The table below lists density, Debye temperature and Young's modulus for 9 crystals of space group Pm-3m that contain oxygen, calculated with PBEsol in VASP 6.6.1.

```
crystal  density (g/cm³)  elastic Debye temperature (K)  Young's modulus (GPa)
Mg3CuO4            4.498                         772.09                 268.83
SrMg3O4            3.919                         689.47                 217.99
BaMg3O4            4.239                         533.62                 157.26
Zn3CdO4            7.194                         438.31                 161.76
Sr3NiO4            5.247                         430.31                 138.45
Sr3CdO4            5.718                         423.00                 148.63
Ca3PbO             5.144                         354.12                 112.48
Sr4Se3O            4.590                         292.14                  80.34
Rb3BrO             3.611                         183.10                  28.15
```

Zn3CdO4 has the highest density here, at 7.194 g/cm³, and Rb3BrO the lowest, at 3.611 g/cm³. Sorting by Young's modulus does not bring the densities into any recognisable order. For the 3 entries that contain magnesium, the mean density is 4.219 g/cm³. The remaining entries give 5.251 g/cm³.